The table below lists the density, shear modulus and transverse speed of sound of 14 crystals of three elements, all calculated with PET-OMAD-S in UPET.

| crystal | structure | density (g/cm³) | shear modulus (GPa) | transverse speed of sound (km/s) |
|---|---|---|---|---|
| KZnF3 | cubic perovskite | 4.02 | 36.3 | 3.0 |
| Ni3Pb2S2 | R-3m | 9.00 | 24.3 | 1.6 |
| Be2CdS3 | I-4m2 | 3.65 | 38.2 | 3.2 |
| Ta2PtW | Ama2 | 18.74 | 90.5 | 2.2 |
| KInBr2 | P-3m1 | 3.73 | 5.7 | 1.2 |
| In5As3N2 | R3m | 6.04 | 25.0 | 2.0 |
| WMo2N3 | Cmc2_1 | 11.74 | 205.4 | 4.2 |
| ZnSnSb2 | I-42d | 5.74 | 20.4 | 1.9 |
| CsK3I4 | Pm-3m | 3.35 | 5.0 | 1.2 |
| Al4As3N | P-43m | 3.79 | 43.9 | 3.4 |
| Ga2InSb3 | Imm2 | 5.63 | 22.6 | 2.0 |
| MgZn2Se3 | P3m1 | 4.60 | 21.7 | 2.2 |
| InPd2Bi | Pmn2_1 | 11.47 | 28.6 | 1.6 |
| SrCu2O2 | I4_1/amd | 5.75 | 23.7 | 2.0 |

WMo2N3 stands out with the highest shear modulus in the table (205.4 GPa), and CsK3I4 has the lowest shear modulus (5.0 GPa). The shear modulus and the transverse speed of sound follow each other fairly well. A higher shear modulus usually means a higher transverse speed of sound. Not every crystal fits, though. InPd2Bi has a shear modulus of 28.6 GPa against 21.7 GPa for MgZn2Se3, but its transverse speed of sound, at 1.6 km/s, is lower than the 2.2 km/s of MgZn2Se3. The mean shear modulus is 91.4 GPa among the 3 crystals that contain nitrogen and 28.8 GPa among the rest.